## Mean nearest-neighbour distances of crystals that contain tungsten

Collected here are 16 crystals that contain tungsten together with their mean nearest-neighbour distances, as calculated in SIESTA 5.4.2 with LDA. The mean atomic mass needs no calculation of the crystal, since it follows from the formula alone.

| crystal | structure | mean atomic mass (u) | mean nearest-neighbour distance (Å) |
|---|---|---|---|
| Ta2W | Fmmm | 181.9 | 2.729 |
| WSiGe | P4mm | 94.9 | 2.607 |
| WMoTe2Se2 | P3m1 | 115.5 | 2.594 |
| WPbSe4 | P2/m | 117.8 | 2.579 |
| TaW3Se6S2 | Pm | 105.9 | 2.496 |
| TaWSe2S2 | C2/m | 97.8 | 2.464 |
| ReWSe2S2 | Pm | 98.7 | 2.419 |
| CoWP | Pnma | 91.2 | 2.227 |
| HfTaW2N4 | Pmm2 | 97.9 | 2.171 |
| Hf2NbW2N5 | Cm | 88.8 | 2.145 |
| W4N3 | I4/mmm | 111.1 | 2.110 |
| Sr2ZnWO6 | Fm-3m | 52.0 | 2.091 |
| WGeO5 | Pmma | 48.1 | 1.873 |
| ReW3O12 | I4mm | 58.1 | 1.849 |
| WMoO6 | Pmm2 | 47.0 | 1.818 |
| CrW3O12 | Cm | 49.7 | 1.762 |

Of the crystals in the table, Ta2W has the largest mean nearest-neighbour distance, at 2.729 Å, while CrW3O12 has the smallest, at 1.762 Å. The mean atomic mass and the mean nearest-neighbour distance largely go together: a higher mean atomic mass usually comes with a larger mean nearest-neighbour distance. One exception is W4N3, which has a higher mean atomic mass than WSiGe (111.1 u against 94.9 u) but a smaller mean nearest-neighbour distance (2.110 Å against 2.607 Å).